The table lists the volumes per atom of 11 crystals of space group R3, calculated with PET-OMAD-S in UPET 0.3.1. Unlike the other columns, the mean atomic mass is fixed by the formula alone.

```
crystal,mean atomic mass (u),volume per atom (Å³)
Hg6TeSe5,143.83,29.73
Mg2TiGeSe6,64.29,22.05
InAu4Sb,170.74,19.62
Si7Sn,39.41,19.15
Si6GeC,31.64,15.58
Ta3V3GaGe,104.75,14.98
AlIn5N6,57.09,14.54
Si3C,24.07,14.53
Al4NiPt3,93.98,13.88
ScAl5N6,21.99,10.99
YAl3O6,26.58,9.63
```

Most crystals with a larger volume per atom also show a higher mean atomic mass. Si6GeC departs from the tendency relative to Al4NiPt3: a larger volume per atom (15.58 Å³ against 13.88 Å³) with a lower mean atomic mass (31.64 u against 93.98 u).